This table lists the minimum optical phonon frequency, maximum zone-centre phonon frequency without LO shift, Young's modulus and volume per atom of 13 crystals of space group C2/m that contain nickel. All values were calculated with PET-OMat-S in UPET 0.3.1.

| crystal | min. optical phonon at Γ (cm⁻¹) | max. phonon at Γ, no LO shift (cm⁻¹) | Young's modulus (GPa) | volume per atom (Å³) |
|---|---|---|---|---|
| FeNiB8 | 132.87 | 898 | 314.72 | 7.548 |
| FeNi4Pd2 | 107.15 | 265 | 201.39 | 12.118 |
| TiNi4W | 126.27 | 272 | 205.54 | 12.350 |
| Al3Ni2Cu3 | 68.57 | 373 | 133.45 | 12.581 |
| Zn5Ni4Pt | 70.78 | 238 | 153.47 | 12.617 |
| NiPd | 96.54 | 250 | 154.40 | 13.172 |
| NiPtRu2 | 110.79 | 224 | 316.78 | 13.560 |
| Ni5S8 | 118.08 | 359 | 84.96 | 15.268 |
| Zr2ZnAl2Ni | 91.56 | 363 | 141.81 | 16.979 |
| Ni5Se8 | 84.90 | 249 | 84.30 | 17.584 |
| Cd4Ni3 | 52.86 | 228 | 60.16 | 17.670 |
| In2Ni3Bi2 | 72.77 | 187 | 87.71 | 19.986 |
| Ni5Te8 | 57.41 | 201 | 78.24 | 21.515 |

- FeNiB8 has the highest maximum zone-centre phonon frequency without LO shift in the table, at 898 cm⁻¹. The lowest maximum zone-centre phonon frequency without LO shift belongs to In2Ni3Bi2, at 187 cm⁻¹.
- Across the table, a larger volume per atom tends to go with a lower maximum zone-centre phonon frequency without LO shift.
- Zr2ZnAl2Ni and Zn5Ni4Pt are an example where the tendency fails: the volume per atom of Zr2ZnAl2Ni is larger (16.979 Å³ against 12.617 Å³), and still its maximum zone-centre phonon frequency without LO shift, 363 cm⁻¹, is higher than the 238 cm⁻¹ found for Zn5Ni4Pt.
- Take the series Ni5S8 359 cm⁻¹, Ni5Se8 249 cm⁻¹, Ni5Te8 201 cm⁻¹. One element is replaced by the next one down its group each time, and each step lowers the maximum zone-centre phonon frequency without LO shift.